Calculated mean nearest-neighbour distance and surface energy of films that contain lanthanum

For 10 films that contain lanthanum, the mean nearest-neighbour distance and surface energy were calculated with SevenNet-0, using SevenNet. The values are given in the table below.

| crystal | crystal structure | film | mean nearest-neighbour distance (Å) | surface energy (J/m²) |
|---|---|---|---|---|
| LaMnAs(100) | P4/nmm | 10.0 Å | 2.6461 | 0.833 |
| La2BiO2(101) | I4/mmm | 11.6 Å | 2.4972 | 0.483 |
| LaY(11-20) | P3m1 | 5.5 Å | 3.3560 | 0.477 |
| KLaHf2O6(100) | Imm2 | 5.9 Å | 2.0848 | 0.853 |
| RbLaO2(11-20) | R-3m | 5.6 Å | 2.4723 | 0.827 |
| Ba2LaTaO6(010) | C2/m | 12.1 Å | 2.1761 | 0.901 |
| LaOF(11-20) | R-3m | 6.0 Å | 2.3779 | 0.810 |
| La2LuYO6(11-20) | P3m1 | 7.5 Å | 2.2097 | 0.912 |
| LaCuAuGe2(100) | I-4m2 | 4.3 Å | 2.6407 | 0.788 |
| LaCu2(10-11) | P6/mmm | 13.2 Å | 2.6587 | 0.720 |

For most entries, a higher surface energy is accompanied by a smaller mean nearest-neighbour distance. This does not hold for LaMnAs(100) and La2BiO2(101). The surface energy of LaMnAs(100) is higher (0.833 J/m² against 0.483 J/m²), but its mean nearest-neighbour distance is larger (2.6461 Å against 2.4972 Å). The surface energy ranges from 0.477 J/m² for LaY(11-20) to 0.912 J/m² for La2LuYO6(11-20). A similar surface energy does not imply a similar mean nearest-neighbour distance: La2BiO2(101) and LaY(11-20), at 0.483 J/m² and 0.477 J/m², have a mean nearest-neighbour distance of 2.4972 Å and 3.3560 Å respectively.